**Calculated cohesive energies of crystals of two elements**

This table gives calculated cohesive energies for 8 crystals of two elements. The calculations used r2SCAN+D4 and were run in the unnamed code. Mean atomic masses were taken from the formulas rather than calculated.

```
crystal               cohesive energy (eV/atom)  mean atomic mass (u)
SrF2 (fluorite)                             5.5                 41.87
Na2Te (antifluorite)                        2.6                 57.86
BeF2 (P3_121)                               5.4                 15.67
CsCl (CsCl type)                            3.3                 84.18
Li2O (antifluorite)                         4.0                  9.96
SiF4 (I-43m)                                5.1                 20.82
TeO2 (P2_12_12_1)                           3.8                 53.20
CoAl (CsCl type)                            4.8                 42.96
```

The cohesive energy mostly goes down as the mean atomic mass goes up. SrF2 and Li2O run the other way. The mean atomic mass of SrF2, at 41.87 u, is higher than the 9.96 u of Li2O, yet the cohesive energy of SrF2 is higher, at 5.5 eV/atom against 4.0 eV/atom. The cohesive energy is highest for SrF2 (5.5 eV/atom) and lowest for Na2Te (2.6 eV/atom). Crystals that contain fluorine (3 of them) average 5.3 eV/atom in cohesive energy, against 3.7 eV/atom for the remainder.